### Crystals that contain aluminium: density, density of states near the Fermi level and volume per atom

What follows are the calculated density, density of states near the Fermi level and volume per atom of 8 crystals that contain aluminium. The method was PBE, and the program was GPAW.

| crystal | density (g/cm³) | DOS within 0.2 eV of the Fermi level (states/eV per atom) | volume per atom (Å³) |
|---|---|---|---|
| AlNiIrRu (R3m) | 11.6 | 1.180 | 13.6 |
| Al2NiW (Heusler) | 8.8 | 0.840 | 14.0 |
| Nb6AlIn (Pm-3) | 8.0 | 1.489 | 18.2 |
| AlGaNi2 (P4/mmm) | 7.2 | 0.431 | 12.3 |
| AlInCu2 (P2/m) | 6.9 | 0.341 | 16.2 |
| Cr6AlSi (Pm-3) | 6.4 | 0.734 | 11.8 |
| Al3InCu2 (Fmm2) | 5.5 | 0.353 | 16.3 |
| CaAl2Si2 (P-3m1) | 2.3 | 0.130 | 21.3 |

Look down the table, and a pattern appears. A higher density of states near the Fermi level generally goes with a higher density. Compare Nb6AlIn with AlNiIrRu. The density of states near the Fermi level is 1.489 states/eV per atom for Nb6AlIn and 1.180 states/eV per atom for AlNiIrRu. The density is 8.0 g/cm³ for Nb6AlIn and 11.6 g/cm³ for AlNiIrRu. So Nb6AlIn has the higher density of states near the Fermi level but the lower density. AlNiIrRu has the highest density in the table. The lowest belongs to CaAl2Si2.